The table below lists the elastic constant C13, elastic constant C33, density of states near the Fermi level and longitudinal speed of sound of 7 crystals of three elements, as I calculated them with PBE in the unnamed plane-wave code.

```
crystal  structure  C13 (GPa)  C33 (GPa)  DOS within 0.2 eV of the Fermi level (states/eV per atom)  longitudinal speed of sound (km/s)
V2SiC       P4/mmm       78.2        394                                                      0.760                                7.83
Ti2MnFe     P4/mmm       98.1        342                                                      0.623                                6.68
InPt5Pb     P4/mmm      122.0        203                                                      0.461                                3.62
NaZrS2         R3m       30.3        107                                                      0.415                                5.25
AlInPt5     P4/mmm      150.3        218                                                      0.650                                4.00
In3AsN2      I-4m2       74.2        101                                                      0.164                                4.44
RuBiO3         R3c       97.2        131                                                      0.696                                4.67
```

As a rule, the elastic constant C33 and the density of states near the Fermi level rise together in this table, though not in every case. The tendency does not hold for Ti2MnFe and RuBiO3. The elastic constant C33 of Ti2MnFe is higher (342 GPa against 131 GPa), but its density of states near the Fermi level (0.623 states/eV per atom) is lower than that of RuBiO3 (0.696 states/eV per atom). I split the table into the 3 crystals that contain indium and the others. The mean density of states near the Fermi level is 0.425 states/eV per atom for the first group and 0.623 states/eV per atom for the second. The density of states near the Fermi level of V2SiC, 0.760 states/eV per atom, is the highest in the table, and that of In3AsN2, 0.164 states/eV per atom, is the lowest.